# Films with (110) faces: mean nearest-neighbour distance and density of states near the Fermi level

Listed below are the mean nearest-neighbour distance and density of states near the Fermi level of 13 films with (110) faces. All values were calculated with PBE using GPAW.

```
crystal,crystal structure,film,mean nearest-neighbour distance (Å),DOS within 0.2 eV of the Fermi level (states/eV per atom)
TiNiCu(110),I4mm,4.4 Å,2.390,0.907
In(110),bcc,5.4 Å,3.286,0.651
HfRu(110),–,"9 Å, Hf at the surface",2.740,0.607
TiGa2Co3(110),–,"12 Å, Ti at the surface",2.471,0.826
Ru(110),–,"9 Å, Ru at the surface",2.587,1.419
Li2AgSn(110),F-43m,9.3 Å,2.747,0.401
AuPt(110),–,"12 Å, Au at the surface",2.821,0.922
YRuBi(110),half-Heusler,11.8 Å,2.776,1.209
CoN(110),zinc blende,6.0 Å,1.786,0.777
Ti2ZnSi(110),Pmmm,4.5 Å,2.638,1.198
CrAu4(110),I4/m,4.6 Å,2.768,0.536
AlGeAsSe(110),P4/mmm,16.4 Å,2.619,0.206
TiVGe4(110),F222,6.5 Å,2.529,0.653
```

No clear relation between the density of states near the Fermi level and the mean nearest-neighbour distance is seen in this table. For In(110) and TiVGe4(110), the density of states near the Fermi level is almost the same (0.651 states/eV per atom, 0.653 states/eV per atom), whereas the mean nearest-neighbour distance is clearly different (3.286 Å, 2.529 Å). Among the crystals listed, the density of states near the Fermi level is highest for Ru(110) at 1.419 states/eV per atom and lowest for AlGeAsSe(110) at 0.206 states/eV per atom.